The maximum shift of a host atom, maximum atomic spin moment and defect formation energy of silicon vacancies

The table below lists the maximum shift of a host atom, maximum atomic spin moment and defect formation energy of 8 silicon vacancies, all of which were calculated with PBEsol in the unnamed code.

<table>
<tr><th>crystal</th><th>crystal structure</th><th>defect</th><th>max. shift of a host atom (Å)</th><th>max. spin moment of an atom (μB)</th><th>defect formation energy (eV)</th></tr>
<tr><td>Co7RuSi8</td><td>R3</td><td>Si vacancy (site 4 of 4), cell of 31 atoms</td><td>0.1</td><td>0.295</td><td>3.14</td></tr>
<tr><td>Co3Ru2Si5</td><td>P4/mmm</td><td>Si vacancy (site 1 of 3), cell of 39 atoms</td><td>0.1</td><td>0.084</td><td>0.91</td></tr>
<tr><td>SiC</td><td>R3m</td><td>Si vacancy (site 2 of 5), cell of 69 atoms</td><td>0.2</td><td>0.330</td><td>8.23</td></tr>
<tr><td>CoIrSiGe</td><td>P2_1</td><td>Si vacancy, cell of 31 atoms</td><td>0.2</td><td>0.520</td><td>1.83</td></tr>
<tr><td>ThFe2Si2</td><td>I4/mmm</td><td>Si vacancy, cell of 24 atoms</td><td>0.2</td><td>1.089</td><td>4.41</td></tr>
<tr><td>Si4SnC5</td><td>Cm</td><td>Si vacancy (site 4 of 4), cell of 29 atoms</td><td>0.2</td><td>0.345</td><td>8.21</td></tr>
<tr><td>MgSiN2</td><td>Pna2_1</td><td>Si vacancy, cell of 31 atoms</td><td>0.3</td><td>0.533</td><td>12.07</td></tr>
<tr><td>Lu2Si2O7</td><td>P4_12_12</td><td>Si vacancy, cell of 43 atoms</td><td>1.5</td><td>0.687</td><td>12.78</td></tr>
</table>

Of all the crystals in the table, the Si vacancy in Lu2Si2O7 has the highest defect formation energy at 12.78 eV, while the Si vacancy in Co3Ru2Si5 has the lowest defect formation energy at 0.91 eV. There is a tendency in the table for a larger maximum shift of a host atom to go together with a higher defect formation energy, even if not every crystal fits it. An example that breaks the trend is the Si vacancy in CoIrSiGe, whose maximum shift of a host atom of 0.2 Å is larger than the 0.1 Å of the Si vacancy in Co7RuSi8, but whose defect formation energy of 1.83 eV is lower than the 3.14 eV of the Si vacancy in Co7RuSi8. Taking only the 3 crystals that contain cobalt, the mean defect formation energy is 1.96 eV, while for the remaining crystals it is 9.14 eV. It is assumed that the defects are neutral, and the energies correspond to exchanging atoms with the pure elements.